The table lists density of states near the Fermi level and mean nearest-neighbour distance for 10 films that contain titanium, all calculated with LDA in GPAW.

| crystal | crystal structure | film | DOS within 0.2 eV of the Fermi level (states/eV per atom) | mean nearest-neighbour distance (Å) |
|---|---|---|---|---|
| TiNbGa2(110) | Pmmm | 9.1 Å | 0.839 | 2.69 |
| YTi2Ga4(101) | I4/mmm | 12.5 Å | 0.821 | 2.62 |
| TiSi(010) | Pnma | 5.4 Å | 0.618 | 2.42 |
| HfTiN2(11-20) | P-6m2 | 9.0 Å | 0.583 | 2.07 |
| NaTiAsCl(11-20) | R3m | 5.2 Å | 0.578 | 2.47 |
| HfTiSi3Ge(100) | C2 | 6.4 Å | 0.574 | 2.54 |
| TiSiGe(010) | – | 8 Å, Ge at the surface | 0.548 | 2.52 |
| TiN(001) | rock salt | 4.2 Å | 0.537 | 2.03 |
| Ti2Si2GeC(010) | – | 8 Å, C at the surface | 0.525 | 2.33 |
| TiNbO4(100) | Cmmm | 13.1 Å | 0.501 | 1.89 |

Where the mean nearest-neighbour distance is larger, the density of states near the Fermi level tends to be higher as well. Against the trend, HfTiSi3Ge(100) has a density of states near the Fermi level of 0.574 states/eV per atom, lower than the 0.618 states/eV per atom of TiSi(010), even though its mean nearest-neighbour distance of 2.54 Å is larger than the 2.42 Å of TiSi(010). The same happens with TiSiGe(010) against HfTiN2(11-20). TiSiGe(010) shows the larger mean nearest-neighbour distance, 2.52 Å to 2.07 Å, while its density of states near the Fermi level of 0.548 states/eV per atom is lower than the 0.583 states/eV per atom of HfTiN2(11-20). TiNbGa2(110) has the highest density of states near the Fermi level, at 0.839 states/eV per atom. TiNbO4(100) has the lowest, at 0.501 states/eV per atom.